In GPAW, we ran WC calculations on 6 films that contain zinc. The table holds the resulting minimum direct gap, ionisation energy and electron affinity. The crystal structures were relaxed beforehand with LDA, a different method from the one used for these calculations.

```
crystal           crystal structure                     film  minimum direct gap (eV)  ionisation energy (eV)  electron affinity (eV)
ZnCd2Sn3O9(0001)                  –  15 Å, Zn at the surface                      1.6                     7.1                    5.54
Mg2ZnO3(10-10)                P-3m1                    5.1 Å                      2.0                     5.7                    3.74
Zn2TeSe(11-20)                 P3m1                    6.1 Å                      2.2                     5.6                    3.51
ZnSiAsP(11-20)                  R3m                    3.8 Å                      1.4                     5.6                    4.24
ZnO(100)                   P4_2/mnm                    8.3 Å                      1.1                     5.6                    4.47
Zn2AsBr(11-20)                  R3m                    6.1 Å                      1.5                     5.4                    3.87
```

Of all crystals in the table, ZnCd2Sn3O9(0001) has the largest electron affinity (5.54 eV), and Zn2TeSe(11-20) has the smallest electron affinity (3.51 eV). If you compare the minimum direct gap and the electron affinity column, you will see that a larger minimum direct gap mostly goes with a smaller electron affinity. One exception is ZnCd2Sn3O9(0001), whose minimum direct gap of 1.6 eV is larger than the 1.4 eV of ZnSiAsP(11-20), whilst its electron affinity, 5.54 eV, is larger than 4.24 eV. If you split the table into the 3 crystals that contain oxygen and the rest, the mean electron affinity is 4.58 eV for the first group and 3.87 eV for the second.